## Calculated electronic permittivity and longitudinal speed of sound of crystals that contain chlorine

For 16 crystals that contain chlorine we collect here the electronic permittivity and longitudinal speed of sound, obtained from calculations with PBE in VASP 6.6.1.

| crystal | structure | electronic relative permittivity | longitudinal speed of sound (km/s) |
|---|---|---|---|
| BaTeCNCl | P2_1/m | 3.85 | 2.64 |
| Na3ICl2 | P-3m1 | 2.84 | 3.61 |
| CsKSnCl6 | F-43m | 2.74 | 2.31 |
| CsKICl | R3m | 2.60 | 2.45 |
| Li2ClF | P4/mmm | 2.54 | 5.97 |
| Na3LiBr2Cl2 | Cmm2 | 2.29 | 3.19 |
| Cs3KCl4 | Pm-3m | 2.34 | 2.77 |
| AlCuNCl | P3m1 | 5.66 | 6.28 |
| CsRbCl2O6 | R3m | 2.31 | 2.22 |
| CsRbPtCl6 | F-43m | 2.98 | 2.15 |
| CsCaCl3 | cubic perovskite | 2.70 | 3.85 |
| Cs2NaLaCl6 | Fm-3m | 2.65 | 3.02 |
| Li4I3Cl | Pm-3m | 3.80 | 3.26 |
| CsTlCl2 | P-3m1 | 3.02 | 2.31 |
| ZnGeCl6 | R-3 | 4.74 | 3.79 |
| Na2HCl | R-3m | 2.76 | 4.62 |

The electronic permittivity does not follow the longitudinal speed of sound in any recognisable way across this set. Of the crystals in the table, AlCuNCl has the highest electronic permittivity, at 5.66, and Na3LiBr2Cl2 the lowest, at 2.29.